**Crystals of space group I4mm and their calculated minimum direct gap and volume per atom**

For 13 crystals of space group I4mm, the minimum direct gap and volume per atom given below were calculated at the PBEsol level using VASP 6.6.1.

| crystal | minimum direct gap (eV) | volume per atom (Å³) |
|---|---|---|
| CaYGaO4 | 4.23 | 11.8 |
| SrYGaO4 | 4.19 | 12.4 |
| SrLaGaO4 | 3.49 | 13.2 |
| LaMgAlO4 | 2.67 | 11.8 |
| ZrGe2SnO6 | 2.50 | 13.5 |
| RbScTiO4 | 2.28 | 14.9 |
| ZrHfN2O | 2.00 | 17.3 |
| Ba3HfTiO7 | 1.96 | 14.7 |
| LaMgInO4 | 1.59 | 12.5 |
| ZnSnPb3S5 | 0.67 | 24.0 |
| YScGaN3 | 0.60 | 12.0 |
| Ba2Ca2BiAsS | 0.39 | 33.2 |
| Sc3AlInN5 | 0.27 | 11.0 |

Within this set, the minimum direct gap shows no consistent dependence on the volume per atom. The 9 crystals that contain oxygen have a mean volume per atom of 13.6 Å³, compared with 20.1 Å³ for the rest.

These results do not indicate whether each crystal can actually be prepared. Some of the crystals exist only in calculations.